**Crystals of three elements, density and volume per atom**

For 7 crystals of three elements I ran PBEsol calculations in Quantum ESPRESSO 7.5 to get the density and volume per atom. The values are in the table. The mean atomic mass is not a result of the calculations. It follows from the formula.

```
crystal   structure  mean atomic mass (u)  density (g/cm³)  volume per atom (Å³)
TaPO5          C2/c                  41.7              5.4                  12.9
K3BrO         Pm-3m                  42.6              2.6                  27.3
LaAlO3       I4/mcm                  42.8              6.6                  10.8
V2MnNi       P4/mmm                  53.9              7.7                  11.6
LiIn3O2        R-3m                  63.9              5.5                  19.1
Al2Ru3Si      P-3m1                  64.2              8.3                  12.8
Ga2CuIr     Heusler                  98.8             12.1                  13.5
```

On the whole the mean atomic mass goes up with the density, with some exceptions. I note TaPO5 as an exception. Against K3BrO, it has the higher density (5.4 g/cm³ against 2.6 g/cm³), while its mean atomic mass is lower (41.7 u against 42.6 u). K3BrO is the less dense of the two even though its atoms are heavier. The reason is that they take up more room, 27.3 Å³ per atom against 12.9 Å³ for TaPO5.